The change in volume per atom and distance to the site's neighbours shown below were not measured but calculated, with PBEsol+D3(BJ) in SIESTA 5.4.2, for 8 point defects in crystals that contain oxygen.

| crystal | crystal structure | defect | change in volume (%) | mean distance to neighbours (Å) |
|---|---|---|---|---|
| Zn3CdO4 | P3m1 | 6.25% N | -0.3 | 1.9365 |
| MgZn4O5 | Cm | Al-doped, cell of 30 atoms | -0.1 | 1.8036 |
| MgZnO2 | P-4m2 | Al-doped, cell of 32 atoms | 0.0 | 1.8063 |
| ZnCdO2 | Pmm2 | 10% In, +1% biaxial strain in the (100) plane | 0.3 | 2.1090 |
| Sr6SiGeO2 | Imm2 | 12.5% N | 0.6 | 2.4721 |
| MgZnSn2O6 | R3 | Ga-doped, cell of 40 atoms | 0.6 | 1.9853 |
| Ag2O3 | Fdd2 | 25% In | 1.7 | 2.1955 |
| Li2O | R-3m | Cd-doped, +1.6% biaxial strain in the (111) plane, cell of 24 atoms | 7.8 | 2.2306 |

As a rule of thumb for this table, a larger change in volume per atom mostly comes with a larger distance to the site's neighbours, even if not every pair of crystals follows it. The comparison of Ag2O3 with 25% In with Sr6SiGeO2 with 12.5% N goes against the trend. Although Ag2O3 with 25% In has the larger change in volume per atom of the two, 1.7 % rather than 0.6 %, its distance to the site's neighbours is smaller: 2.1955 Å against 2.4721 Å. Reading down the column, we find that the change in volume per atom is largest for Cd-doped Li2O, at 7.8 %, and smallest for Zn3CdO4 with 6.25% N, at -0.3 %.